The following table holds the elastic constant C11 and shear modulus of 6 crystals of the CsCl type that contain nickel. All values come from calculations with PBEsol in VASP 6.6.1.

| crystal | C11 (GPa) | shear modulus (GPa) |
|---|---|---|
| BeNi | 270 | 100 |
| NiB | 380 | 83 |
| ScNi | 188 | 50 |
| GaNi | 199 | 48 |
| InNi | 169 | 45 |
| TiNi | 191 | 30 |

The table shows a tendency for the shear modulus to increase with the elastic constant C11. A case that does not fit is the comparison of NiB (elastic constant C11 380 GPa, shear modulus 83 GPa) with BeNi (elastic constant C11 270 GPa, shear modulus 100 GPa), where the higher elastic constant C11 is accompanied by a lower shear modulus.